**Computed defect formation energy and maximum shift of a host atom for selected point defects in crystals that contain nitrogen**

The values in the table were not taken from experiment but calculated with PET-OMAD-S in UPET 0.3.1: they gave the defect formation energy and maximum shift of a host atom of 11 point defects in crystals that contain nitrogen.

```
crystal    crystal structure                                               defect  defect formation energy (eV)  max. shift of a host atom (Å)
NbN                  WC type                          N vacancy, cell of 35 atoms                          1.04                           0.01
ZrHfN2                 P-6m2                         Zr vacancy, cell of 35 atoms                          4.63                           0.11
WMoN2                   Pmm2                          W vacancy, cell of 31 atoms                         -1.95                           0.12
ZrN                NiAs type                         Zr vacancy, cell of 35 atoms                          5.26                           0.13
ScN                rock salt                         Sc vacancy, cell of 53 atoms                          9.09                           0.13
Hf3TiC2N2               P4mm  C vacancy (next to 5 Hf and 1 Ti), cell of 31 atoms                          1.87                           0.13
YSc5N6                 P-3m1                     H interstitial, cell of 37 atoms                          0.60                           0.13
Y2Sc2InN5               C2/m                     H interstitial, cell of 31 atoms                          0.48                           0.21
Al2GaInN4                 Pm                  Al-on-In antisite, cell of 32 atoms                         -3.16                           0.21
HfN                NiAs type                     N interstitial, cell of 37 atoms                          2.97                           0.65
ScAl2GaN4                 Cm                    Sc interstitial, cell of 33 atoms                          3.08                           2.40
```

The maximum shift of a host atom did not follow the defect formation energy in any clear way here. In this set, the maximum shift of a host atom ranged from 0.01 Å for the N vacancy in NbN to 2.40 Å for the Sc interstitial in ScAl2GaN4. We treated the defects as neutral and referred their energies to the pure elements as the source and sink of atoms.